Calculated density and volume per atom for crystals that contain boron

Below are density and volume per atom of 18 crystals that contain boron. None of the values is measured. They were computed in the unnamed code with PBE. The mean atomic mass column needs no calculation. The formula alone fixes it.

| crystal | structure | density (g/cm³) | mean atomic mass (u) | volume per atom (Å³) |
|---|---|---|---|---|
| Ru3B2 | P-3m1 | 9.5 | 64.97 | 11.4 |
| Pd4B | P6/mmm | 8.4 | 87.30 | 17.3 |
| HfAlB4 | P6/mmm | 7.4 | 41.45 | 9.3 |
| AlFe3B | Pm-3m | 6.3 | 41.07 | 10.8 |
| BTe | Cmcm | 6.1 | 69.20 | 18.9 |
| BAs2 | Pmmm | 5.6 | 53.55 | 15.8 |
| B3As4 | P-43m | 5.1 | 47.45 | 15.6 |
| HfSi2B2 | Pn-3m | 4.9 | 51.26 | 17.2 |
| CrB3 | I4/mmm | 4.9 | 21.11 | 7.1 |
| Cs2B4H | P4/mmm | 4.1 | 44.30 | 17.9 |
| Ti2B3 | P-3m1 | 4.0 | 25.63 | 10.8 |
| BO | P6/mmm | 3.1 | 13.40 | 7.2 |
| Si2B3 | P4/mbm | 2.9 | 17.72 | 10.3 |
| Al2B3P5 | I-4m2 | 2.7 | 24.13 | 15.1 |
| CaB6 | Pm-3m | 2.4 | 14.99 | 10.2 |
| BN | P4_132 | 2.3 | 12.41 | 9.0 |
| Ca3B5 | P6/mmm | 2.2 | 21.79 | 16.3 |
| B3P | Pm-3m | 1.4 | 15.85 | 18.6 |

Sorting by mean atomic mass roughly sorts by density too. The crystals with a higher mean atomic mass mostly show a higher density. Ca3B5 goes against this trend. Its mean atomic mass is higher than that of BO, 21.79 u against 13.40 u. Yet its density is lower, 2.2 g/cm³ against 3.1 g/cm³. The atoms of Ca3B5 are heavier on average. Still, Ca3B5 is the less dense of the two. Its atoms take up more room: 16.3 Å³ per atom against 7.2 Å³ for BO. Density is mean atomic mass over volume per atom. The larger volume therefore explains the result. The tendency also breaks for HfSi2B2 and AlFe3B. HfSi2B2 leads in mean atomic mass with 51.26 u to 41.07 u. Its density of 4.9 g/cm³ is nonetheless lower than the 6.3 g/cm³ found for AlFe3B. HfSi2B2 is less dense than AlFe3B. This holds despite its heavier atoms. The volume per atom of HfSi2B2 is 17.2 Å³. For AlFe3B it is 10.8 Å³. Since density is mean atomic mass divided by volume per atom, this explains the result.